# Computed Poisson's ratio, minimum optical phonon frequency and elastic constant C44 for crystals that contain molybdenum

The table lists Poisson's ratio, minimum optical phonon frequency and elastic constant C44 for 14 crystals that contain molybdenum. All values were calculated with PBEsol in the unnamed code.

```
crystal	structure	Poisson's ratio	min. optical phonon at Γ (cm⁻¹)	C44 (GPa)
VMo3N4	P-3m1	0.24	133.9	246.26
VMoC2	R-3m	0.25	104.2	239.54
HfMo2C3	P-3m1	0.30	79.0	164.48
W4Mo3	I4/mmm	0.30	83.3	127.84
Zr2Mo3N5	P-6m2	0.27	85.5	123.82
WMo8	I4/mmm	0.30	126.0	111.98
NbNiWMo	F-43m	0.40	130.6	98.91
Nb2Fe3Mo	R-3m	0.32	99.7	86.67
NbRuMoC	P-6m2	0.31	59.0	86.28
Zr2Mo2CN	I-4m2	0.31	127.8	81.27
HfMoSi	P3m1	0.37	127.0	80.06
TaNb4Mo5	P4/mmm	0.33	49.6	69.56
Ta3WMo2	P4/mmm	0.35	70.5	67.15
Ti3Mo5	Im-3m	0.44	164.5	14.79
```

The Poisson's ratio and the elastic constant C44 tend to run opposite. A higher Poisson's ratio usually comes with a lower elastic constant C44. Not every pair fits. For NbNiWMo the Poisson's ratio is 0.40, for Zr2Mo2CN it is 0.31, so NbNiWMo has the higher Poisson's ratio. Its elastic constant C44, 98.91 GPa, is still higher than that of Zr2Mo2CN, 81.27 GPa. HfMo2C3 and Zr2Mo3N5 likewise do not follow the tendency. With 0.30, the Poisson's ratio of HfMo2C3 is higher than the 0.27 of Zr2Mo3N5. Its elastic constant C44 of 164.48 GPa is nonetheless higher than 123.82 GPa. Of these crystals, 3 contain nitrogen. Their mean Poisson's ratio is 0.27, against 0.33 for the others.